### Calculated ionisation energy and band gap for films that contain tin

For 10 films that contain tin, I calculated the ionisation energy and band gap with SCAN in VASP 6.6.1, and the results are in the table below. Before these calculations, I relaxed the structures with PBE.

```
crystal,crystal structure,film,ionisation energy (eV),band gap (eV)
SnTe(001),rock salt,16.0 Å,4.207,0.327
Sn4PbTe5(110),I4/mmm,12.9 Å,4.219,0.580
SnPbSe2(100),P4/nmm,6.5 Å,4.691,0.611
GeSnO4(100),Pmn2_1,9.3 Å,7.021,0.727
GeSnN2(010),Ima2,11.7 Å,4.626,0.787
Ge4SnTe4S(11-20),R3m,8.4 Å,4.911,0.813
Si2Sn(100),C2/m,"12.3 Å, H-capped",4.625,0.828
PbSnS2(11-20),R-3m,8.4 Å,4.727,1.313
SnO2(0001),P3_221,6.4 Å,8.401,1.722
SnSiO4(100),P-42_1m,9.1 Å,7.773,2.294
```

- Looking at band gap, SnSiO4(100) comes out highest at 2.294 eV and SnTe(001) lowest at 0.327 eV.
- Broadly speaking, a crystal with a larger band gap also has a higher ionisation energy, but the pattern is not strict.
- Si2Sn(100) doesn't follow this. Its band gap is larger than that of GeSnO4(100) (0.828 eV against 0.727 eV), yet its ionisation energy, 4.625 eV, is lower than the 7.021 eV of GeSnO4(100).
- A mean band gap of 1.581 eV holds for the 3 crystals that contain oxygen, compared with 0.751 eV for the others.